# Calculated volume per atom, minimum direct gap and lattice parameter b of crystals of space group Pm that contain tellurium

Listed here are 7 crystals of space group Pm that contain tellurium together with their volume per atom, minimum direct gap and lattice parameter b, which were computed with r2SCAN using GPAW 26.7.0. Unlike the other columns, the mean atomic mass is derived from the formula rather than calculated.

\begin{tabular}{lrrrr}
\hline
crystal & mean atomic mass (u) & volume per atom (Å³) & minimum direct gap (eV) & b (Å) \\
\hline
Sn6Pb2Te2Se5S & 113.05 & 29.491 & 1.098 & 4.2392 \\
Ge2Sn6Te2Se5S & 96.23 & 28.343 & 1.034 & 4.0854 \\
Sn4Te2SeS & 105.13 & 30.251 & 1.020 & 4.1847 \\
ZnCd4HgTe6 & 123.43 & 33.868 & 0.880 & 4.5702 \\
ZnCd2HgTe4 & 125.15 & 33.367 & 0.820 & 4.5394 \\
Pb2TeSe & 155.24 & 32.181 & 0.776 & 4.4854 \\
Ge6Sn2TeSe7 & 84.60 & 25.246 & 0.442 & 4.0242 \\
\hline
\end{tabular}

Among the entries, ZnCd4HgTe6 has the largest lattice parameter b at 4.5702 Å, while Ge6Sn2TeSe7 has the smallest, at 4.0242 Å. In general, a larger lattice parameter b goes along with a larger volume per atom in this set. Sn6Pb2Te2Se5S and Sn4Te2SeS go against this: Sn6Pb2Te2Se5S has the larger lattice parameter b of the two (4.2392 Å against 4.1847 Å), yet its volume per atom is smaller (29.491 Å³ against 30.251 Å³). Among the 4 crystals that contain tin, the lattice parameter b averages 4.1334 Å, whereas the others give a mean of 4.5317 Å.